# Bulk modulus and longitudinal speed of sound computed for crystals that contain aluminium

For 12 crystals that contain aluminium, the table gives the bulk modulus and longitudinal speed of sound as calculated in the chgnet package at the CHGNet 0.3.0 level.

| crystal | structure | bulk modulus (GPa) | longitudinal speed of sound (km/s) |
|---|---|---|---|
| InAlSb2 | P3m1 | 30 | 2.64 |
| Al2Au | antifluorite | 106 | 3.86 |
| AlInP2 | P-4m2 | 59 | 4.37 |
| AlRh | CsCl type | 147 | 5.10 |
| LaLu2AlO6 | Amm2 | 146 | 5.23 |
| Al3InP4 | P-43m | 68 | 5.34 |
| AlRu | CsCl type | 202 | 5.77 |
| La2AlRuO6 | P4/mmm | 190 | 5.89 |
| AlP | zinc blende | 94 | 6.71 |
| La3Al2FeO9 | P4/mmm | 178 | 6.75 |
| La2ScAlO6 | P4/mmm | 183 | 6.84 |
| Al2O3 | R-3c | 220 | 9.84 |

Compared pair by pair, the crystal whose longitudinal speed of sound is higher usually has the higher bulk modulus too. AlP and AlRh go against this tendency. AlP has the higher longitudinal speed of sound (6.71 km/s against 5.10 km/s), yet its bulk modulus is lower: 94 GPa against 147 GPa. Averaged over the 3 crystals that contain indium, the longitudinal speed of sound is 4.12 km/s. For the rest it is 6.22 km/s. Similar longitudinal speeds of sound do not guarantee similar bulk moduli: AlP has 6.71 km/s and 94 GPa, La2ScAlO6 has 6.84 km/s and 183 GPa.